The table below lists the band gap and volume per atom of 11 crystals that contain oxygen. All values were calculated with PBEsol in CP2K.

```
crystal            band gap (eV)  volume per atom (Å³)
HfSiO4 (Pmma)              4.550                 22.69
LuScTa2O8 (P2)             4.156                 11.86
RbK2TaO8 (I-4)             3.020                 15.60
BaSrO2 (R-3m)              2.462                 19.37
Zr2HfSiO8 (Immm)           2.429                 11.42
SrO2 (Cmcm)                2.381                 17.51
Ba2ZnMoO6 (Fm-3m)          2.211                 13.43
KH2Br3O (Pc)               2.108                 23.32
BaO2 (I4/mmm)              2.058                 16.79
Ba2GeO4 (I4/mmm)           2.042                 15.25
MoO3 (ReO3 type)           0.000                 13.77
```

Sorting by volume per atom does not put the band gap values into any recognisable order. The largest volume per atom in this set belongs to KH2Br3O (23.32 Å³) and the smallest to Zr2HfSiO8 (11.42 Å³).